Calculation of density, elastic constant C13 and lattice parameter a for crystals of space group P3m1

The table lists the density, elastic constant C13 and lattice parameter a of 8 crystals of space group P3m1, as calculated with PBE+D3(BJ) in GPAW 26.7.0.

```
crystal    density (g/cm³)  C13 (GPa)  a (Å)
ZrAsBr                5.39          9   3.76
ZrPI                  5.25          8   3.82
GaIn3Se4              5.41         13   3.95
ScInO3                5.33         83   3.39
Al4Te2SeS             3.71         12   3.86
Hf3Se5S               7.48          9   3.70
Al4TeSe2S             3.52         10   3.77
ZrPCl                 3.83          9   3.66
```

The highest elastic constant C13 in the table is found for ScInO3 (83 GPa), the lowest for ZrPI (8 GPa). Across these crystals, the elastic constant C13 gives no clear indication of the lattice parameter a.